# Crystals of space group P-6m2 that contain nitrogen compared by maximum zone-centre phonon frequency without LO shift, minimum optical phonon frequency and band gap

Calculated values of maximum zone-centre phonon frequency without LO shift, minimum optical phonon frequency and band gap are tabulated for 6 crystals of space group P-6m2 that contain nitrogen. The method is rev-vdW-DF2 and the program VASP 6.6.1. The mean atomic mass needs no calculation beyond the formula itself.

\begin{tabular}{lrrrr}
\hline
crystal & max. phonon at Γ, no LO shift (cm⁻¹) & min. optical phonon at Γ (cm⁻¹) & band gap (eV) & mean atomic mass (u) \\
\hline
GaN & 710.5 & -83.35 & 1.256 & 41.9 \\
SiSnN2 & 766.0 & -412.18 & 0.000 & 43.7 \\
AlN & 846.7 & -254.19 & 1.792 & 20.5 \\
B3SbN2 & 1271.7 & -475.02 & 0.000 & 30.4 \\
B3AsN2 & 1400.3 & -435.47 & 0.000 & 22.6 \\
B4PN3 & 1646.1 & -477.93 & 0.212 & 14.5 \\
\hline
\end{tabular}

Where the minimum optical phonon frequency is higher, the maximum zone-centre phonon frequency without LO shift is mostly lower. Compare AlN with SiSnN2: the minimum optical phonon frequency is -254.19 cm⁻¹ and -412.18 cm⁻¹ respectively, so AlN has the higher minimum optical phonon frequency, yet its maximum zone-centre phonon frequency without LO shift is higher (846.7 cm⁻¹ against 766.0 cm⁻¹). In the table of phonon frequencies, a negative entry denotes an imaginary frequency, and this indicates that the structure is not stable in this form.